The table contains 8 crystals of three elements. For each crystal it shows the formation energy and minimum direct gap, calculated with PBE in VASP 6.6.1.

```
crystal,structure,formation energy (eV/atom),minimum direct gap (eV)
Ba3BiP,P-6m2,-0.759,0.486
LiAg3I4,C2/m,-0.525,1.311
NbBrO2,P4/mmm,-2.032,1.502
AlAuS2,P6_3/mmc,-0.728,1.866
MgCd2Br6,P-3m1,-0.942,2.075
Zr3Si3N8,R3,-1.096,2.443
Sc2Zn2O5,P6_3/mmc,-2.521,2.459
Al3Ga2N5,R-3m,-0.718,2.643
```

Of all crystals in the table, LiAg3I4 has the highest formation energy and Sc2Zn2O5 the lowest. There is no clear trend linking the minimum direct gap to the formation energy in this set of crystals. Although Zr3Si3N8 and Sc2Zn2O5 are almost equal in minimum direct gap (2.443 eV, 2.459 eV), they differ clearly in formation energy (-1.096 eV/atom, -2.521 eV/atom).